**Calculated refractive index, birefringence, minimum optical phonon frequency and volume per atom for crystals of space group R-3c**

All values in the table are calculated results: the refractive index, birefringence, minimum optical phonon frequency and volume per atom of 6 crystals of space group R-3c, obtained with PBE in the unnamed code.

| crystal | long-wavelength refractive index | birefringence, extraordinary less ordinary index | min. optical phonon at Γ (cm⁻¹) | volume per atom (Å³) |
|---|---|---|---|---|
| CdCO3 | 1.83 | -0.25 | 94.5 | 12.00 |
| InF3 | 1.51 | 0.01 | 87.8 | 16.42 |
| NaNO3 | 1.48 | -0.22 | 70.9 | 13.19 |
| LiNO3 | 1.60 | -0.27 | 112.2 | 10.11 |
| GaF3 | 1.53 | 0.01 | 115.2 | 12.51 |
| AlF3 | 1.40 | 0.00 | 67.7 | 11.67 |

When we compare the volume per atom with the birefringence, we see that a larger volume per atom usually comes with a higher birefringence. CdCO3 and AlF3 depart from this pattern. The volume per atom is larger for CdCO3 (12.00 Å³) than for AlF3 (11.67 Å³), yet the birefringence of CdCO3, at -0.25, is lower than the 0.00 found for AlF3. We can follow a single element down its group in AlF3 11.67 Å³, GaF3 12.51 Å³, InF3 16.42 Å³. The volume per atom increases at each step. For the 3 crystals in the table that contain oxygen, the mean volume per atom comes to 11.77 Å³. For all the others it is 13.53 Å³.